Computed values of product of resistivity and mean free path and mean nearest-neighbour distance for crystals of the CsCl type

Listed below are 7 crystals of the CsCl type with their product of resistivity and mean free path and mean nearest-neighbour distance. The values were calculated in VASP at the PBE+D3(BJ) level.

| crystal | resistivity × mean free path (×10⁻¹⁶ Ω m²) | mean nearest-neighbour distance (Å) |
|---|---|---|
| LiLu | 13.25 | 3.0891 |
| LiIn | 9.88 | 2.8755 |
| LuAg | 12.17 | 3.0470 |
| LuAu | 11.46 | 3.0239 |
| MgAg | 9.02 | 2.8300 |
| CdAg | 9.00 | 2.8817 |
| LiAg | 9.05 | 2.6673 |

Where the product of resistivity and mean free path was larger, the mean nearest-neighbour distance was usually larger too. LiAg and CdAg went against this. With a product of resistivity and mean free path of 9.05 ×10⁻¹⁶ Ω m², LiAg exceeded CdAg, at 9.00 ×10⁻¹⁶ Ω m², yet the mean nearest-neighbour distance of LiAg was 2.6673 Å and thus smaller than the 2.8817 Å of CdAg. The mean nearest-neighbour distance ranged from 2.6673 Å for LiAg to 3.0891 Å for LiLu.